**A table of lattice parameter b and volume per atom for crystals of space group P2_1/m that contain germanium**

The table lists the lattice parameter b and volume per atom of 10 crystals of space group P2_1/m that contain germanium, calculated with CHGNet 0.3.0 in the chgnet package. The mean atomic mass is taken from the formula, so it is not an output of the calculations.

| crystal | b (Å) | volume per atom (Å³) | mean atomic mass (u) |
|---|---|---|---|
| SiGe3 | 3.934 | 22.845 | 61.5 |
| SiGe | 3.915 | 22.051 | 50.4 |
| Si3Ge | 3.882 | 21.275 | 39.2 |
| HfTiSiGe | 3.746 | 16.701 | 81.8 |
| Pd4SiGe3 | 3.513 | 16.220 | 84.0 |
| PdPtSiGe | 3.718 | 16.218 | 100.6 |
| PtIrSiGe | 3.748 | 15.922 | 122.0 |
| NiPdGe2 | 3.668 | 15.273 | 77.6 |
| Ni2SiGe | 3.538 | 12.904 | 54.5 |
| Si2GeN4 | 2.997 | 11.336 | 26.4 |

The largest lattice parameter b belongs to SiGe3, at 3.934 Å, while Si2GeN4 has the smallest, at 2.997 Å. Crystals with a larger lattice parameter b mostly have a larger volume per atom as well. PtIrSiGe and Pd4SiGe3 break the pattern. The lattice parameter b is 3.748 Å for PtIrSiGe and 3.513 Å for Pd4SiGe3, yet the volume per atom of PtIrSiGe, 15.922 Å³, is smaller than the 16.220 Å³ of Pd4SiGe3.